### Calculated change in volume per atom and distance to the site's neighbours of point defects in crystals that contain boron

The table below lists the change in volume per atom and distance to the site's neighbours of 8 point defects in crystals that contain boron, as calculated with PBEsol in VASP.

```
crystal      crystal structure                      defect  change in volume (%)  mean distance to neighbours (Å)
Ni2B                    I4/mcm                    12.5% Ga                 5.167                           2.2831
AlB3P4                   P-4m2                      25% Se                 4.489                           2.1217
CrB4                      Immm                       25% V                 1.466                           2.1720
ZrBN2Cl                  I-4m2   C-doped, cell of 25 atoms                 1.333                           1.4556
GaB2P3                    P3m1  Se-doped, cell of 24 atoms                 0.677                           2.1035
CoNi3B2                   Fmm2                    16.7% Fe                 0.148                           2.4409
Al4B2Sb3As3               P3m1  Sn-doped, cell of 36 atoms                −0.400                           2.5707
FeB4                      Pnnm                     12.5% C                −1.368                           1.9015
```

Of the crystals listed, Ni2B with 12.5% Ga has the largest change in volume per atom, 5.167 %, and FeB4 with 12.5% C has the smallest change in volume per atom, −1.368 %. No clear relation between change in volume per atom and distance to the site's neighbours is apparent in this table.